### Computed minimum optical phonon frequency and entropy at 298 K for crystals of space group Pnma

The following table contains calculated values of the minimum optical phonon frequency and entropy at 298 K for 16 crystals of space group Pnma. The calculations were performed in UPET with PET-OMAD-S.

```
crystal  min. optical phonon at Γ (cm⁻¹)  entropy at 298 K (J/(K·mol of atoms))
ZrSi                               144.9                                  24.38
CaH2                               121.2                                  12.05
HfNiSi                             108.8                                  27.74
TiPdSi                             108.8                                  25.65
NbPdSi                             106.2                                  28.10
HfFeSi                             101.9                                  27.24
ScPdSi                             101.6                                  28.25
TaPdSi                              85.9                                  30.34
ZrPtSi                              83.1                                  29.82
TaPtSi                              72.1                                  33.02
Sr2Si                               64.5                                  40.00
BaH2                                57.6                                  19.58
TiCu                                35.4                                  31.46
TlAgTe                              23.4                                  57.40
PbCl2                               23.2                                  45.37
PbBr2                               14.5                                  53.26
```

The data indicate that entropy at 298 K and minimum optical phonon frequency tend to move in opposite directions. A higher entropy at 298 K is mostly accompanied by a lower minimum optical phonon frequency. One exception is NbPdSi, compared with BaH2. Although the entropy at 298 K of NbPdSi is higher (28.10 J/(K·mol of atoms) against 19.58 J/(K·mol of atoms)), its minimum optical phonon frequency (106.2 cm⁻¹) is higher than that of BaH2 (57.6 cm⁻¹).